Data: density, mean nearest-neighbour distance and formation energy of crystals that contain platinum

The table lists density, mean nearest-neighbour distance and formation energy for 17 crystals that contain platinum, calculated with PBEsol in Quantum ESPRESSO 7.5. Unlike the other values, the mean atomic mass is not computed. It is derived from the formula.

\begin{tabular}{lrrrrr}
\hline
crystal & structure & mean atomic mass (u) & density (g/cm³) & mean nearest-neighbour distance (Å) & formation energy (eV/atom) \\
\hline
InPtSn & half-Heusler & 143 & 10.8 & 2.7745 & -0.5029 \\
Pd3Pt5 & I4/mmm & 162 & 18.2 & 2.7540 & -0.0232 \\
PtW2Ge5 & P4/mmm & 116 & 12.2 & 2.7358 & 0.3922 \\
CaAg2Pt3 & Cmmm & 140 & 12.4 & 2.7210 & -0.3074 \\
Pt5Ir4 & I4/mmm & 194 & 22.1 & 2.7200 & 0.0788 \\
TiPt & CsCl type & 121 & 13.1 & 2.7178 & -0.7828 \\
LiPt2Sn & Heusler & 129 & 13.9 & 2.7121 & -0.5791 \\
Sc3Al3Ga2Pt & P-62m & 61 & 5.9 & 2.6509 & -0.8752 \\
PtW2Si5 & P4/mmm & 88 & 10.4 & 2.6494 & 0.1503 \\
Ga2Pt & antifluorite & 112 & 10.7 & 2.5636 & -0.5786 \\
FeCoNi4Pt3 & Cm & 104 & 14.2 & 2.5248 & -0.1103 \\
Co2Ni3Pt3 & P4mm & 110 & 14.8 & 2.5050 & -0.0137 \\
NbV5Pt2 & P-4m2 & 92 & 10.9 & 2.4645 & -0.4173 \\
PdPt3Si2Ge2 & Pm & 112 & 12.0 & 2.4521 & -0.6151 \\
Ti2NiPtGe2 & R3m & 82 & 8.6 & 2.4436 & -0.7959 \\
Ti2NiPtSi2 & Pmn2\_1 & 68 & 8.2 & 2.4222 & -0.9873 \\
Cu2PtO2 & C2/c & 71 & 9.7 & 1.8544 & -0.1466 \\
\hline
\end{tabular}

The density of Pt5Ir4, 22.1 g/cm³, is the highest in the table. That of Sc3Al3Ga2Pt, 5.9 g/cm³, is the lowest. Crystals with a higher density mostly have a higher mean atomic mass as well. Against the tendency: density 14.2 g/cm³ for FeCoNi4Pt3 and 10.8 g/cm³ for InPtSn, mean atomic mass 104 u and 143 u. The mean atomic mass of FeCoNi4Pt3 is thus lower despite its higher density. Although the atoms of InPtSn are heavier on average, it is the less dense of the two. The reason is its larger volume per atom: 21.92 Å³, compared with 12.17 Å³ for FeCoNi4Pt3. Likewise, Co2Ni3Pt3 has a higher density than CaAg2Pt3 (14.8 g/cm³ against 12.4 g/cm³) and still a lower mean atomic mass (110 u against 140 u). CaAg2Pt3 has heavier atoms than Co2Ni3Pt3 yet the lower density. With density equal to mean atomic mass over volume per atom, the explanation is the space each atom of CaAg2Pt3 occupies, 18.74 Å³ against 12.32 Å³.